## Point defects in crystals that contain germanium: density of states near the Fermi level and defect formation energy

The table below lists density of states near the Fermi level and defect formation energy for 17 point defects in crystals that contain germanium, all calculated with PBEsol in VASP.

| crystal | crystal structure | defect | DOS within 0.4 eV of the Fermi level (states/eV per atom) | defect formation energy (eV) |
|---|---|---|---|---|
| Pt4Si3Ge | Pmc2_1 | Si interstitial, cell of 33 atoms | 0.307 | 3.62 |
| TiGeSb | P4/nmm | Sb vacancy, cell of 23 atoms | 0.595 | 2.86 |
| Ti3Co3SiGe2 | P-6 | Ge vacancy (next to 6 Co and 3 Ti), cell of 26 atoms | 0.812 | 2.83 |
| W2MoSi4Ge2 | Cm | Mo-on-Ge antisite (next to 3 Ge, 3 Mo, 2 Si and 2 W), cell of 27 atoms | 0.305 | 2.58 |
| W4Si5Ge3 | Pm | Si vacancy (site 5 of 5), cell of 23 atoms | 0.353 | 2.45 |
| WMoSi2Ge2 | P4mm | Si vacancy (next to 5 Ge, 4 Mo and 1 W), cell of 23 atoms | 0.371 | 2.40 |
| WSiGe | I4mm | W vacancy, cell of 26 atoms | 0.200 | 2.38 |
| Ti2SiGe | P2/m | Si-on-Ti antisite, +1.5% biaxial strain in the (001) plane, cell of 24 atoms | 0.612 | 1.47 |
| Si4GeSn2C5 | Cm | Ge-on-Si antisite (site 1 of 4), cell of 24 atoms | 0.073 | 1.26 |
| Ge3C | P3m1 | Ge vacancy (site 5 of 6), cell of 31 atoms | 0.216 | 1.00 |
| LaAlGe | P-6m2 | Al vacancy, cell of 23 atoms | 0.413 | 0.76 |
| ZnCu6Ge | P-6m2 | Cu vacancy (site 2 of 2), cell of 23 atoms | 0.320 | 0.74 |
| CoIrSiGe | P2_1 | Ir-on-Co antisite, cell of 32 atoms | 0.402 | 0.27 |
| Ti4Si3Ge | P2/m | Ge-on-Si antisite (site 3 of 3), cell of 32 atoms | 0.581 | 0.20 |
| PdPt3Si3Ge | Pm | Pt-on-Pd antisite, cell of 32 atoms | 0.252 | -0.15 |
| Si3Ge2Sn | P3m1 | Si-on-Sn antisite, cell of 24 atoms | 0.085 | -0.37 |
| Ti5Ge3 | P6_3/mcm | H interstitial, cell of 33 atoms | 0.768 | -0.66 |

Of all entries, the Ge vacancy in Ti3Co3SiGe2 shows the highest density of states near the Fermi level, 0.812 states/eV per atom, and the Ge-on-Si antisite in Si4GeSn2C5 the lowest, 0.073 states/eV per atom. There's no obvious connection between density of states near the Fermi level and defect formation energy in these numbers. Splitting the table, the 5 crystals that contain titanium average 0.674 states/eV per atom in density of states near the Fermi level, and the others 0.275 states/eV per atom.

All defects here are neutral, with energies given for atoms exchanged with the pure elements.